The elastic constant C44, mean nearest-neighbour distance and transverse speed of sound shown here for 7 crystals that contain caesium come from LDA calculations run in VASP 6.6.1.

```
crystal,structure,C44 (GPa),mean nearest-neighbour distance (Å),transverse speed of sound (km/s)
Cs2Te,antifluorite,4,3.74,0.99
CsPbBr2Cl,P4/mmm,4,3.06,1.43
CsKCdSe2,P-4m2,6,2.96,1.43
Cs2TeCl6,Fm-3m,12,2.76,1.57
Cs2NaBiF6,Fm-3m,18,2.41,1.98
Cs2NaScF6,Fm-3m,27,2.24,2.38
Cs2NaFeF6,Fm-3m,29,2.19,2.31
```

Crystals with a larger mean nearest-neighbour distance tend to have a lower elastic constant C44. The mean elastic constant C44 is 25 GPa across the 3 crystals that contain sodium, compared with 6 GPa across the others.

Keep in mind that these results say nothing about whether each crystal can be made. Some are known only from calculations.